For 14 point defects in crystals that contain chlorine, we calculated the maximum atomic spin moment and maximum gap near the Fermi level using PBE+D3(BJ) as implemented in the unnamed plane-wave code, and the results are collected here.

| crystal | crystal structure | defect | max. spin moment of an atom (μB) | max. gap near the Fermi level (eV) |
|---|---|---|---|---|
| Nb2Br5Cl3 | Cm | Cl vacancy (site 2 of 3), cell of 29 atoms | 0.124 | 0.709 |
| Ta2Br5Cl3 | Cm | Br vacancy (site 2 of 3), cell of 29 atoms | 0.206 | 0.799 |
| ScCl3 | R-3 | Te-doped, +1.5% biaxial strain in the (0001) plane, cell of 32 atoms | 0.457 | 1.423 |
| Cd2BrCl3 | P3m1 | O-doped, cell of 24 atoms | 0.789 | 2.576 |
| CaMgCl4 | C2/m | O-doped, cell of 36 atoms | 0.660 | 4.072 |
| Ir2Br3Cl3 | Pm | Se-doped, cell of 32 atoms | 0.289 | 0.568 |
| VBrCl | Cm | Cl-on-Br antisite, cell of 36 atoms | 2.329 | 1.248 |
| CaCl2 | R3m | far pair of S dopants, cell of 48 atoms | 0.612 | 3.749 |
| Al2PBrCl2 | P2/m | Ti-doped, cell of 24 atoms | 0.693 | 0.845 |
| SbI3Cl8 | P-1 | O-doped, cell of 36 atoms | 0.332 | 0.474 |
| CuHClF | R3m | Co-doped, −1% biaxial strain in the (0001) plane, cell of 32 atoms | 1.829 | 0.688 |
| HfNCl | R-3m | Hf vacancy, +1.6% biaxial strain in the (0001) plane, cell of 23 atoms | 0.416 | 2.155 |
| HfTiCl8 | P2 | V-doped, cell of 40 atoms | 0.856 | 1.222 |
| MgZnCl4 | C2/m | In-doped, +1.6% biaxial strain in the (100) plane, cell of 36 atoms | 0.311 | 2.676 |

The maximum atomic spin moment is largest for the Cl-on-Br antisite in VBrCl (2.329 μB) and smallest for the Cl vacancy in Nb2Br5Cl3 (0.124 μB). Here the maximum gap near the Fermi level and the maximum atomic spin moment appear largely unrelated.